Transverse speed of sound and mean nearest-neighbour distance for crystals that contain hafnium

Below you will find 13 crystals that contain hafnium. Their transverse speed of sound and mean nearest-neighbour distance were computed with PET-MAD-S 1.6 in UPET.

| crystal | transverse speed of sound (km/s) | mean nearest-neighbour distance (Å) |
|---|---|---|
| Zr3HfRe8 (P3m1) | 1.393 | 2.7445 |
| Hf3Pt4Si (Pm) | 1.573 | 2.5771 |
| HfTiSe4 (Pc) | 2.287 | 2.5780 |
| Hf3Rh3Si2Ge (P-6) | 2.793 | 2.5663 |
| MgHfSi (P6_3/mmc) | 2.946 | 2.7220 |
| HfSiC2 (Cm) | 3.129 | 1.9773 |
| Hf3Si3N8 (R3) | 3.284 | 1.7981 |
| ZrHf2N4 (spinel) | 3.324 | 2.1134 |
| Hf6C5 (C2/m) | 3.431 | 2.2333 |
| Hf2TaC3 (Immm) | 3.499 | 2.2648 |
| Hf2TaC3 (I4/mmm) | 3.518 | 2.2621 |
| Zr5HfN8 (R-3m) | 3.865 | 2.1209 |
| HfWSiGeO8 (P-1) | 4.333 | 1.8417 |

Crystals with a higher transverse speed of sound tend to have a smaller mean nearest-neighbour distance, though not in every case. The tendency does not hold for Hf2TaC3 (Immm) and HfSiC2. The transverse speed of sound of Hf2TaC3 (Immm) is 3.499 km/s and that of HfSiC2 is 3.129 km/s, but the mean nearest-neighbour distance of Hf2TaC3 (Immm) (2.2648 Å) is larger than that of HfSiC2 (1.9773 Å).